### Computed electron affinity and band gap across films with (001) faces

We ran HSE06@PBE calculations in GPAW 26.7.0 for 9 films with (001) faces, and the table shows the resulting electron affinity and band gap. Structure relaxation was done in an earlier step, using PBEsol.

\begin{tabular}{lrrrr}
\hline
crystal & crystal structure & film & electron affinity (eV) & band gap (eV) \\
\hline
InS(001) & Pnnm & 3.9 Å & 3.827 & 2.102 \\
SnF2(001) & P4\_12\_12 & 8.2 Å & 1.845 & 4.551 \\
C(001) & Ia-3 & 4.5 Å, H-capped & 0.925 & 3.649 \\
HfO2(001) & rutile & 8.0 Å & 1.655 & 4.789 \\
SnO2(001) & rutile & 6.4 Å & 5.907 & 2.444 \\
PbTe(001) & rock salt & 19.3 Å & 3.465 & 1.357 \\
LiCl(001) & rock salt & 15.4 Å & 0.903 & 7.119 \\
SiGeN2O(001) & P2\_1 & 19.3 Å & 3.205 & 4.264 \\
LiAgF4(001) & P2\_1/c & 8.1 Å & 7.361 & 3.257 \\
\hline
\end{tabular}

The largest band gap in this set belongs to LiCl(001) (7.119 eV). The smallest belongs to PbTe(001) (1.357 eV). Crystals with a larger band gap tend to have a smaller electron affinity, though not in every case. An example that goes the other way: the band gap of LiAgF4(001) (3.257 eV) is larger than that of PbTe(001) (1.357 eV), and still LiAgF4(001) has a larger electron affinity, 7.361 eV compared with 3.465 eV.